Crystals of four elements: volume per atom and density

Using SIESTA 5.4.2 with PBE, the volume per atom and density of 19 crystals of four elements were calculated, and they are listed in the following table. The mean atomic mass in the table is not a calculated result but follows directly from the formula.

| crystal | structure | volume per atom (Å³) | density (g/cm³) | mean atomic mass (u) |
|---|---|---|---|---|
| Cs2CdPbCl6 | P4/mmm | 33.93 | 3.906 | 79.8 |
| SnPbTeS | R3m | 30.41 | 6.628 | 121.4 |
| HfTa2PbSe8 | Cm | 29.69 | 6.429 | 114.9 |
| Na3ScCl4F2 | I4/mmm | 29.19 | 1.671 | 29.4 |
| KLaHf2Se6 | P4/mmm | 28.09 | 5.963 | 100.9 |
| Ca4Mg3Ge4Pb | P-43m | 27.54 | 3.673 | 60.9 |
| Cu2HgSnSe4 | I-42m | 25.68 | 6.162 | 95.3 |
| La3Rh3SnSb2 | Amm2 | 23.57 | 8.514 | 120.9 |
| In3CuAg2Au9 | P3m1 | 20.65 | 12.845 | 159.8 |
| Li4CdRh2Pb | R3m | 16.19 | 7.092 | 69.1 |
| ZrHf2Pb3O9 | Cm | 14.82 | 9.068 | 80.9 |
| Li4Cu2GeSb | P-4m2 | 14.79 | 4.900 | 43.7 |
| ScTiSb2O6 | Pmm2 | 14.12 | 5.086 | 43.2 |
| Y2Sc2InN5 | C2/m | 13.24 | 5.674 | 45.3 |
| K2TaNbO6 | Imm2 | 13.18 | 5.646 | 44.8 |
| YScSi2O7 | C2 | 12.41 | 3.673 | 27.5 |
| LuGa2InO6 | P-3m1 | 12.35 | 7.062 | 52.5 |
| SiGe4SnN8 | R3m | 10.79 | 6.041 | 39.2 |
| TiV2W3N6 | Imm2 | 9.69 | 11.213 | 65.4 |

The highest density belongs to In3CuAg2Au9, at 12.845 g/cm³, while Na3ScCl4F2 has the lowest, at 1.671 g/cm³. As a tendency, the density increases with the mean atomic mass, so crystals with a higher mean atomic mass mostly show a higher density. The tendency does not hold for Cs2CdPbCl6 and SiGe4SnN8. Although the mean atomic mass of Cs2CdPbCl6 is higher (79.8 u against 39.2 u), its density is lower (3.906 g/cm³ against 6.041 g/cm³). The atoms of Cs2CdPbCl6 are heavier on average, yet Cs2CdPbCl6 is the less dense of the two. This is because they take up more room, with a volume per atom of 33.93 Å³ against 10.79 Å³ for SiGe4SnN8. The mean atomic mass is almost equal for Cs2CdPbCl6 and ZrHf2Pb3O9, at 79.8 u and 80.9 u, while the density differs clearly, at 3.906 g/cm³ and 9.068 g/cm³.